# Lattice parameter a and minimum direct gap of crystals with the rock-salt structure

For this report, 10 crystals with the rock-salt structure were studied. Their lattice parameter a and minimum direct gap, as calculated with HSE06 in VASP 6.6.1, are shown in the table.

| crystal | a (Å) | minimum direct gap (eV) |
|---|---|---|
| CaO | 4.808 | 5.7 |
| GaN | 4.216 | 4.2 |
| MgSe | 5.456 | 3.6 |
| ZnS | 5.074 | 3.4 |
| TlCl | 6.513 | 3.3 |
| BaO | 5.530 | 3.3 |
| CdO | 4.722 | 2.2 |
| ScN | 4.498 | 2.0 |
| YN | 4.877 | 1.6 |
| LaN | 5.283 | 0.7 |

The largest lattice parameter a is found for TlCl and the smallest for GaN, with values of 6.513 Å and 4.216 Å. In this table, there is no clear relation between the minimum direct gap and the lattice parameter a. For ScN 4.498 Å, YN 4.877 Å, LaN 5.283 Å, where only one element is replaced by the next one down its group, the lattice parameter a goes up with each step.